For 10 films with (11-20) faces that contain tellurium, surface energy and maximum atomic spin moment were computed using PBEsol in Quantum ESPRESSO 7.5, and the results are collected below.

```
crystal	crystal structure	film	surface energy (J/m²)	max. spin moment of an atom (μB)
CrFeTe2(11-20)	P-3m1	6.0 Å	0.94	3.00
MnFeTe2(11-20)	P-3m1	6.1 Å	0.87	3.44
MnCrTe2(11-20)	P-3m1	6.1 Å	0.73	3.62
MnNiTe2(11-20)	R-3m	5.7 Å	0.67	3.98
FeTe(11-20)	NiAs type	4.0 Å	0.65	2.85
CrPtTe2(11-20)	P-3m1	6.2 Å	0.58	3.17
MnTe(11-20)	wurtzite	6.6 Å	0.37	4.30
Cr3Te2Se(11-20)	P-6m2	3.8 Å	0.32	3.54
CdCoTe2(11-20)	R3m	6.4 Å	0.28	1.97
MnCdTe2(11-20)	P-3m1	4.1 Å	0.16	4.30
```

Mean maximum atomic spin moment: 3.93 μB for the 5 crystals that contain manganese, 2.91 μB for all others. The maximum atomic spin moment and the surface energy do not follow each other in any clear way here.